Calculated lattice parameter c and maximum zone-centre phonon frequency without LO shift of crystals of space group P4/nmm that contain germanium

For 10 crystals of space group P4/nmm that contain germanium, we worked out the lattice parameter c and maximum zone-centre phonon frequency without LO shift. The method was PBEsol, and the program was VASP 6.6.1. The table shows the values.

```
crystal,c (Å),"max. phonon at Γ, no LO shift (cm⁻¹)"
NiPtGe,6.148,287
HfGeTe,8.405,212
ZrCoGe2,8.800,312
HfGeS,7.874,306
HfGeSe,8.147,220
WSiGe,8.024,406
Cu2Ge,5.965,226
TiVGe,7.003,326
NiRuGe,6.119,285
NiIrGe,6.091,292
```

WSiGe has the highest maximum zone-centre phonon frequency without LO shift in the table, at 406 cm⁻¹. HfGeTe has the lowest maximum zone-centre phonon frequency without LO shift, at 212 cm⁻¹. In this table, the lattice parameter c and the maximum zone-centre phonon frequency without LO shift do not seem to be related. We can follow one element down its group: HfGeS 306 cm⁻¹, HfGeSe 220 cm⁻¹, HfGeTe 212 cm⁻¹. The maximum zone-centre phonon frequency without LO shift drops from each crystal to the next. The mean maximum zone-centre phonon frequency without LO shift is 246 cm⁻¹ for the 3 crystals that contain hafnium. It is 305 cm⁻¹ for the other crystals.